# Table: band gaps for crystals of space group Cm

This page gives calculated band gaps for 8 crystals of space group Cm. The calculations were done in SIESTA at the LDA level. The crystal structures had been relaxed with r2SCAN+rVV10 before these calculations. Keep in mind that the mean atomic mass is worked out from the formula alone.

| crystal | mean atomic mass (u) | band gap (eV) |
|---|---|---|
| Al3B4N7 | 15.9 | 2.915 |
| Sc2TeSeS | 65.7 | 0.211 |
| Sc4Te2Se3S | 70.4 | 0.211 |
| Ge4TeSe2S | 76.0 | 0.858 |
| TaNbPdSe6 | 94.9 | 0.000 |
| Mo4Te7Se | 113.0 | 0.675 |
| In6Sn3Te11Se | 120.4 | 0.000 |
| WMoTe4 | 131.7 | 0.867 |

For these crystals, knowing the mean atomic mass tells you little about the band gap.

Calculations like these don't tell us whether all of these crystals can actually be made, and some of them exist only on paper.